# Calculated maximum zone-centre phonon frequency without LO shift, minimum optical phonon frequency and formation energy of crystals of space group I-4 that contain oxygen

The table below lists the maximum zone-centre phonon frequency without LO shift, minimum optical phonon frequency and formation energy of 9 crystals of space group I-4 that contain oxygen, which I calculated with MACE-MPA-0 in MACE.

| crystal | max. phonon at Γ, no LO shift (cm⁻¹) | min. optical phonon at Γ (cm⁻¹) | formation energy (eV/atom) |
|---|---|---|---|
| BeSO4 | 1066 | 168.76 | −2.0147 |
| LiAgB2O4 | 940 | 130.19 | −1.9296 |
| Zn4SiSnO8 | 809 | 79.68 | −1.8421 |
| Hf2SiGeO8 | 805 | 131.35 | −3.0262 |
| YHf2TaO8 | 781 | 82.52 | −3.5091 |
| SrCaNbGaO6 | 771 | −98.44 | −2.7888 |
| AgPbBO4 | 770 | 54.48 | −1.3104 |
| HfGe2SnO8 | 741 | 118.43 | −2.2260 |
| SrZrSnPbO6 | 708 | −85.15 | −2.4887 |

- In this set, the formation energy and the maximum zone-centre phonon frequency without LO shift appear to vary independently of each other.
- Of the crystals in the table, AgPbBO4 has the highest formation energy (−1.3104 eV/atom) and YHf2TaO8 the lowest (−3.5091 eV/atom).
- Splitting the table into the 3 crystals that contain hafnium and the rest, I find mean values of formation energy of −2.9204 eV/atom and −2.0624 eV/atom.

In this table I list imaginary phonon frequencies as negative numbers. A negative entry therefore tells us that the structure is not stable in this form.